**Calculated net spin moment per atom and density of states near the Fermi level of crystals of space group I-4m2 that contain nickel**

For 10 crystals of space group I-4m2 that contain nickel, the table gives the net spin moment per atom and density of states near the Fermi level as calculated with PBEsol in Quantum ESPRESSO.

\begin{tabular}{lrr}
\hline
crystal & net moment per atom (μB) & DOS within 0.2 eV of the Fermi level (states/eV per atom) \\
\hline
ZrCoNiSi2 & 0.1 & 0.8 \\
ZrVNiSi2 & 0.1 & 1.0 \\
CaCoNiP2 & 0.1 & 0.7 \\
CaCoNiAs2 & 0.2 & 0.8 \\
FeNiB2 & 0.2 & 0.6 \\
LaCoNiGe2 & 0.3 & 0.7 \\
TlFeNiS2 & 0.4 & 0.6 \\
Na2MnNiO4 & 0.4 & 0.3 \\
CoNiCu2 & 0.5 & 1.2 \\
FeCo2Ni & 1.6 & 0.8 \\
\hline
\end{tabular}

No crystal here exceeds CoNiCu2 in density of states near the Fermi level, and none falls below Na2MnNiO4. No tendency connects the density of states near the Fermi level with the net spin moment per atom among these crystals. Among the crystals, 6 contain cobalt. Their densities of states near the Fermi level average 0.8 states/eV per atom, those of the others 0.6 states/eV per atom.